The following table holds calculated values of the minimum direct gap, surface energy and ionisation energy for 10 films with (010) faces that contain oxygen. The calculations were done with PBEsol in the unnamed code.

| crystal | crystal structure | film | minimum direct gap (eV) | surface energy (J/m²) | ionisation energy (eV) |
|---|---|---|---|---|---|
| CuPbAsO4(010) | P-1 | 11.4 Å | 2.03 | 0.27 | 5.675 |
| Ba3MoO6(010) | C2/m | 6.0 Å | 2.67 | 0.53 | 4.363 |
| ScIn2Cu3O6(010) | C2/m | 9.8 Å | 0.70 | 0.95 | 4.455 |
| BaSrZn2S2O2(010) | Amm2 | 3.9 Å | 2.71 | 0.55 | 5.097 |
| ScTaO4(010) | P2/c | 5.7 Å | 4.10 | 0.92 | 7.264 |
| In2Ag3BiO6(010) | C2/m | 5.1 Å | 1.15 | 0.88 | 4.904 |
| TiO2(010) | Pnma | 5.6 Å | 3.51 | 0.30 | 7.856 |
| ThTi2O6(010) | C2/m | 7.6 Å | 3.10 | 0.90 | 6.427 |
| AlIn2Cu3O6(010) | C2/m | 14.2 Å | 0.37 | 1.09 | 4.161 |
| VTlO3(010) | Pbcm | 16.4 Å | 2.69 | 0.23 | 6.918 |

The ionisation energy ranges from 4.161 eV for AlIn2Cu3O6(010) to 7.856 eV for TiO2(010). The minimum direct gap and the ionisation energy broadly rise together: the crystals with a larger minimum direct gap mostly have a higher ionisation energy. Against this tendency, Ba3MoO6(010) has a larger minimum direct gap than In2Ag3BiO6(010) (2.67 eV against 1.15 eV) and still a lower ionisation energy (4.363 eV against 4.904 eV).